# Maximum shift of a host atom and outward shift of the neighbours of aluminium vacancies

We ran PET-OMat-S calculations in UPET for 12 aluminium vacancies. The table shows the resulting maximum shift of a host atom and outward shift of the neighbours.

```
crystal     crystal structure                                                                                              defect  max. shift of a host atom (Å)  mean outward shift of neighbours (Å)
InAlN2                   P3m1                              Al vacancy, +1.6% biaxial strain in the (0001) plane, cell of 35 atoms                           0.45                                  0.37
Al5GaN6                  P31m                                                          Al vacancy (site 2 of 2), cell of 35 atoms                           0.20                                  0.19
TiAl                  WC type                                                                        Al vacancy, cell of 35 atoms                           0.02                                  0.00
AlPt3                  I4/mcm                                                                        Al vacancy, cell of 31 atoms                           0.09                                 −0.01
TiAl6W                   C2/m                                           Al vacancy (next to 8 Al, 2 Ti and 2 W), cell of 23 atoms                           0.10                                 −0.02
Al3CuPt                  P3m1  Al vacancy (next to 6 Al, 3 Cu and 2 Pt), +2% biaxial strain in the (0001) plane, cell of 44 atoms                           0.15                                 −0.03
Al4CoCu2Ir               Cmm2                                                          Al vacancy (site 3 of 3), cell of 31 atoms                           0.12                                 −0.03
AlP               zinc blende                                                                        Al vacancy, cell of 53 atoms                           0.04                                 −0.04
AlNi6Bi                P4/mmm                                                                        Al vacancy, cell of 31 atoms                           0.10                                 −0.05
AlInP2                   P3m1                                                                        Al vacancy, cell of 35 atoms                           0.42                                 −0.07
GaAlAs2                  P3m1                                                          Al vacancy (site 2 of 3), cell of 35 atoms                           0.20                                 −0.16
Al5As4P                   R3m                                                          Al vacancy (site 4 of 5), cell of 29 atoms                           0.26                                 −0.16
```

In these crystals, outward shift of the neighbours and maximum shift of a host atom do not appear to be related in any clear way. The Al vacancy in InAlN2 has the largest maximum shift of a host atom here (0.45 Å). The Al vacancy in TiAl has the smallest (0.02 Å).